Band gaps of crystals of space group I-4

The following table gathers 13 crystals of space group I-4, together with their band gaps as calculated at the HSE06@PBE level in GPAW. Before these calculations, all structures were relaxed with a different method, r2SCAN. Unlike the other columns, the mean atomic mass was not calculated but simply follows from the formula of each crystal.

| crystal | mean atomic mass (u) | band gap (eV) |
|---|---|---|
| Ga2HgTe4 | 121.5 | 1.4 |
| AlInAg2Te4 | 108.5 | 1.4 |
| ZnGePbSe4 | 94.4 | 1.1 |
| Ga2HgSe4 | 93.7 | 1.8 |
| In2HgS4 | 79.8 | 2.0 |
| CaGa2Se4 | 70.8 | 3.2 |
| ZnAlGaSe4 | 68.3 | 2.9 |
| Ga2HgS4 | 66.9 | 2.6 |
| Hf2NbAlO8 | 50.4 | 5.0 |
| ZrHfSiGeO8 | 41.5 | 6.4 |
| ZnAlGaS4 | 41.5 | 4.0 |
| YAlGa2N4 | 38.9 | 3.2 |
| BSbO4 | 32.8 | 4.6 |

- The band gap is largest for ZrHfSiGeO8, at 6.4 eV, and smallest for ZnGePbSe4, at 1.1 eV.
- There is a general tendency in the table for the mean atomic mass to decrease as the band gap increases.
- Contrary to this tendency, Hf2NbAlO8 has a larger band gap than YAlGa2N4 (5.0 eV against 3.2 eV), while its mean atomic mass is higher (50.4 u against 38.9 u).
- In Ga2HgS4 2.6 eV, Ga2HgSe4 1.8 eV, Ga2HgTe4 1.4 eV, where only one element changes down a group of the periodic table, each step brings a lower band gap.
- The 3 crystals that contain oxygen have a mean band gap of 5.3 eV, while the others average 2.4 eV.